## Screening crystals of space group P-6m2 that contain nitrogen by formation energy, density and lattice parameter a

Here we give the formation energy, density and lattice parameter a for 14 crystals of space group P-6m2 that contain nitrogen. These are calculated values, obtained with SevenNet-0 in SevenNet. These results say nothing about whether each crystal can be made, and some of them exist only on paper.

\begin{tabular}{lrrr}
\hline
crystal & formation energy (eV/atom) & density (g/cm³) & a (Å) \\
\hline
TiNbN2 & -1.3099 & 6.680 & 2.9301 \\
Ti2Ta3N5 & -1.2505 & 11.088 & 2.9323 \\
WMo3N4 & -0.3929 & 10.688 & 2.8685 \\
CrMo2SiN4 & -0.3282 & 7.247 & 2.7648 \\
MgZnNF & -1.2343 & 4.096 & 3.5237 \\
W2MoN3 & -0.2887 & 13.461 & 2.8782 \\
TiNb2CN2 & -0.8709 & 6.906 & 2.9926 \\
Ti3TaCN3 & -1.2624 & 6.656 & 3.5800 \\
CdSiN2 & 0.6151 & 5.352 & 3.6256 \\
ZrTi3N4 & -1.6630 & 5.861 & 2.9976 \\
TiW2N3 & -0.7129 & 12.322 & 2.8737 \\
TaNbCN & -0.5779 & 10.898 & 3.0254 \\
Sc2AgGeN4 & -0.6114 & 5.054 & 3.6668 \\
Zr3MoN4 & -1.2715 & 7.582 & 3.1364 \\
\hline
\end{tabular}

The highest formation energy in the table, 0.6151 eV/atom, is found for CdSiN2. At the other end, ZrTi3N4 has the lowest formation energy, −1.6630 eV/atom. We see no consistent pattern linking density to formation energy among these crystals. For the other crystals the mean formation energy is −0.5112 eV/atom, whereas the 6 crystals that contain titanium average −1.1783 eV/atom.